# Table of band gap, electron affinity and ionisation energy for films with (11-20) faces

This page collects calculated band gap, electron affinity and ionisation energy for 10 films with (11-20) faces. The calculations used HSE06 in VASP. We did not relax the structures again here. They had already been relaxed with PBEsol.

| crystal | crystal structure | film | band gap (eV) | electron affinity (eV) | ionisation energy (eV) |
|---|---|---|---|---|---|
| MgZnSe2(11-20) | P3m1 | 4.1 Å | 3.908 | 2.97 | 6.881 |
| Tl2BrCl(11-20) | R-3m | 9.1 Å | 3.735 | 2.27 | 6.004 |
| Mg4TeSeS2(11-20) | P3m1 | 4.2 Å | 3.954 | 2.83 | 6.785 |
| Ge2TeSe(11-20) | R3m | 10.1 Å | 0.941 | 4.09 | 5.034 |
| Al4AsP3(11-20) | R3m | 5.9 Å | 0.958 | 5.01 | 5.971 |
| ZrSiC2(11-20) | R3m | 6.6 Å | 1.433 | 2.52 | 3.956 |
| BaNiO3(11-20) | P6_3mc | 5.6 Å | 3.038 | 3.05 | 6.092 |
| ZnCdHgSe3(11-20) | P3m1 | 6.3 Å | 2.172 | 3.93 | 6.098 |
| CdHgSeS(11-20) | R3m | 4.2 Å | 2.463 | 3.68 | 6.147 |
| MgCdSe2(11-20) | R3m | 6.4 Å | 2.951 | 3.47 | 6.418 |

The electron affinity ranges from 2.27 eV for Tl2BrCl(11-20) to 5.01 eV for Al4AsP3(11-20). In this table, the band gap tends to drop as the electron affinity rises. The tendency does not hold for BaNiO3(11-20) compared with ZrSiC2(11-20). BaNiO3(11-20) has the larger electron affinity, 3.05 eV against 2.52 eV. Its band gap of 3.038 eV is still larger than the 1.433 eV of ZrSiC2(11-20).